Crystals that contain iodine: band gaps

The 10 crystals that contain iodine in the table below were treated with PBEsol in GPAW 26.7.0 with local orbitals, and their calculated band gaps are listed. Prior to these calculations, all structures were relaxed with r2SCAN. The mean atomic mass given in the table is derived from the composition alone and is not a result of the calculations.

\begin{tabular}{lrr}
\hline
crystal & band gap (eV) & mean atomic mass (u) \\
\hline
TlPbI3 (Cmcm) & 2.033 & 158.5 \\
CsSnI3 (cubic perovskite) & 0.342 & 126.5 \\
Cs2ZrI6 (Fm-3m) & 1.697 & 124.3 \\
CsSnI2Br (P4/mmm) & 0.300 & 117.1 \\
K2GeSnI6 (Pm) & 1.980 & 103.1 \\
ScBi2S4I (P4/mmm) & 0.000 & 89.8 \\
NaSr2SiI (P4mm) & 0.000 & 70.6 \\
ScSb2S4I (P4/mmm) & 0.000 & 68.0 \\
ScAs2S4I (P4/mmm) & 0.000 & 56.2 \\
ScP2S4I (P4/mmm) & 0.000 & 45.3 \\
\hline
\end{tabular}

Broadly speaking, the band gap follows the mean atomic mass: where one is higher, the other is usually larger. This tendency is not without exceptions. CsSnI3 has a higher mean atomic mass than K2GeSnI6 (126.5 u against 103.1 u), yet its band gap is smaller (0.342 eV against 1.980 eV). Although their mean atomic masses are nearly equal, at 126.5 u for CsSnI3 and 124.3 u for Cs2ZrI6, the two crystals differ markedly in band gap: 0.342 eV against 1.697 eV.

Calculations of this kind do not show whether all of these crystals can be made, and some of them exist only on paper.